We calculated the maximum gap near the Fermi level and maximum atomic spin moment of 9 point defects in crystals that contain magnesium with PBEsol in GPAW. The results are collected in the table below.

| crystal | crystal structure | defect | max. gap near the Fermi level (eV) | max. spin moment of an atom (μB) |
|---|---|---|---|---|
| MgZnCd2S4 | P3m1 | Fe-doped, cell of 32 atoms | 0.89 | 3.16 |
| MgMnO2 | P2_1/m | O interstitial, cell of 33 atoms | 0.75 | 4.18 |
| MgCrO4 | Cmcm | Mg-on-Cr antisite, cell of 36 atoms | 0.78 | 0.30 |
| MgZn2O3 | C2/m | Zn vacancy (site 2 of 2), cell of 23 atoms | 1.91 | 0.12 |
| Na2MgC2O6 | R-3 | Mg vacancy, cell of 43 atoms | 4.67 | 0.09 |
| Mg2SiSnN4 | I-4 | Mg-on-Sn antisite, cell of 32 atoms | 2.03 | 0.11 |
| Mg4TiSiO8 | P3m1 | 12.5% F | 4.17 | 0.73 |
| MgTiB2O6 | R-3 | 25% Cu | 1.60 | 0.65 |
| MgZnO2 | Cm | Zn vacancy, +3% biaxial strain in the (11-20) plane, cell of 31 atoms | 1.84 | 0.18 |

Of all crystals in the table, the O interstitial in MgMnO2 has the largest maximum atomic spin moment and the Mg vacancy in Na2MgC2O6 the smallest. Crystals with a larger maximum atomic spin moment mostly have a smaller maximum gap near the Fermi level. This is a tendency, not a strict rule. Compare Mg4TiSiO8 with 12.5% F and the Zn vacancy in MgZnO2. Mg4TiSiO8 with 12.5% F has the larger maximum atomic spin moment, 0.73 μB against 0.18 μB. Its maximum gap near the Fermi level, however, is larger: 4.17 eV against 1.84 eV.